Crystals that contain oxygen and their elastic constant C44, volume per atom, elastic constant C33 and elastic constant C13

Here we look at 12 crystals that contain oxygen. For each one, SevenNet-l3i5 calculations in SevenNet gave the elastic constant C44, volume per atom, elastic constant C33 and elastic constant C13 shown in the table.

| crystal | structure | C44 (GPa) | volume per atom (Å³) | C33 (GPa) | C13 (GPa) |
|---|---|---|---|---|---|
| Mg4Sb2O | I4/mmm | 18.19 | 19.473 | 92.92 | 51 |
| SrCaW2O8 | I-4 | 22.90 | 14.488 | 95.24 | 40 |
| LaY2ScO6 | P3m1 | 63.84 | 13.903 | 156.85 | 97 |
| Ti3InO6 | R3 | 39.76 | 11.592 | 156.89 | 79 |
| Lu4Ti3O12 | R-3 | 101.34 | 11.309 | 161.42 | 100 |
| ZnCoTeO | R3m | 4.21 | 16.214 | 167.10 | 83 |
| LiTa2AuO6 | R3 | 47.39 | 11.988 | 211.42 | 86 |
| LiTaO3 | R3c | 67.93 | 10.913 | 236.19 | 78 |
| Ca2ZrPbO6 | P4/mmm | 49.70 | 14.826 | 256.15 | 70 |
| Mg4ZnO5 | R-3m | 73.06 | 9.751 | 285.82 | 74 |
| NaLaTi2O6 | P4/mmm | 76.68 | 11.958 | 304.57 | 122 |
| KCeRu2O6 | P4/mmm | 39.82 | 12.401 | 320.64 | 164 |

Mg4Sb2O has the largest volume per atom, 19.473 Å³, and Mg4ZnO5 the smallest, 9.751 Å³. In most cases a crystal with a larger volume per atom than another has a lower elastic constant C44. Ti3InO6 and LaY2ScO6 break the rule: LaY2ScO6 has a larger volume per atom (13.903 Å³ against 11.592 Å³) and still a higher elastic constant C44 (63.84 GPa against 39.76 GPa).